For 11 films with (100) faces, we calculated the mean nearest-neighbour distance, density of states near the Fermi level, work function and surface energy with r2SCAN, using the unnamed plane-wave code. The results are collected in the table below.

```
crystal          crystal structure    film  mean nearest-neighbour distance (Å)  DOS within 0.2 eV of the Fermi level (states/eV per atom)  work function (eV)  surface energy (J/m²)
ThPt2B2C(100)               I4/mmm   7.6 Å                                1.904                                                        0.6               4.412                    2.2
ThOsSi3(100)                  I4mm   8.4 Å                                2.499                                                        0.5               4.110                    1.6
Al4CoNiRu2(100)             I4/mmm   6.2 Å                                2.480                                                        0.6               4.884                    2.2
Ta6Nb(100)                    C2/m  10.3 Å                                2.764                                                        1.2               4.127                    2.7
ThAu2Si2(100)               I4/mmm   4.3 Å                                2.613                                                        0.4               4.220                    1.2
Ca2CuCl2O2(100)             I4/mmm   5.7 Å                                2.301                                                        0.3               4.776                    1.0
BaPtSi3(100)                  I4mm   6.6 Å                                2.623                                                        0.5               3.624                    0.9
Ni2PtRu3(100)                 Pmma   7.4 Å                                2.474                                                        1.6               5.098                    2.6
RuB2(100)                     Pmmn  10.0 Å                                1.898                                                        0.3               5.002                    2.7
Nb8Sn(100)                  I4/mmm   9.8 Å                                2.735                                                        1.1               3.818                    2.6
YPd2Ge2(100)                I4/mmm   8.4 Å                                2.575                                                        0.6               4.327                    1.4
```

The mean nearest-neighbour distance ranges from 1.898 Å for RuB2(100) to 2.764 Å for Ta6Nb(100). In general, the mean nearest-neighbour distance is smaller where the work function is larger, with some exceptions. Al4CoNiRu2(100) runs against this trend. Its work function is larger than that of ThPt2B2C(100) (4.884 eV against 4.412 eV), yet its mean nearest-neighbour distance is larger (2.480 Å against 1.904 Å).